Calculations with WC, performed in GPAW, provide the band gaps of 7 crystals of space group C2, which are shown in the table. The crystal structures were relaxed beforehand with a different method, r2SCAN. Unlike the other columns, the mean atomic mass is not calculated but is fixed by the chemical formula.

| crystal | mean atomic mass (u) | band gap (eV) |
|---|---|---|
| Li4TiCO6 | 15 | 4.2 |
| Ge3SnO8 | 39 | 2.9 |
| GeSn3S8 | 57 | 2.0 |
| Mg3Zn3Al4N8 | 27 | 1.9 |
| Sc3Al2InN6 | 32 | 1.2 |
| GaWP | 95 | 0.0 |
| HfTiSi2Ge2 | 71 | 0.0 |

As a rule, though not without exceptions, the crystals whose mean atomic mass is higher are those whose band gap is smaller. A case that does not fit is that of Ge3SnO8 and Mg3Zn3Al4N8. The mean atomic mass is 39 u for Ge3SnO8 and 27 u for Mg3Zn3Al4N8, and the band gap is 2.9 eV and 1.9 eV, so the crystal with the higher mean atomic mass here has the larger band gap.

Band gaps from WC tend to be smaller than measured band gaps.